With PBE in SIESTA, we calculate the minimum direct gaps of 6 crystals that contain antimony and list them below. The structures come from an earlier relaxation with r2SCAN. Unlike the other columns, the mean atomic mass is not a calculated result but follows from the formula.

| crystal | minimum direct gap (eV) | mean atomic mass (u) |
|---|---|---|
| Al8Sb3As3P2 (P3m1) | 0.22 | 54.24 |
| NaLiSb2Se4 (Pmm2) | 0.32 | 73.67 |
| NbFeSb (half-Heusler) | 1.10 | 90.17 |
| Al4GaSb4As (Cm) | 0.89 | 73.96 |
| ZrCoSb (half-Heusler) | 1.77 | 90.64 |
| Zr2SbAs3S12 (Pm) | 1.06 | 50.76 |

Crystals with a larger minimum direct gap mostly have a higher mean atomic mass as well. Zr2SbAs3S12 and NaLiSb2Se4 break the tendency. The minimum direct gap is larger for Zr2SbAs3S12 (1.06 eV, against 0.32 eV), while the mean atomic mass is lower for Zr2SbAs3S12 (50.76 u, against 73.67 u). The minimum direct gap ranges from 0.22 eV for Al8Sb3As3P2 to 1.77 eV for ZrCoSb.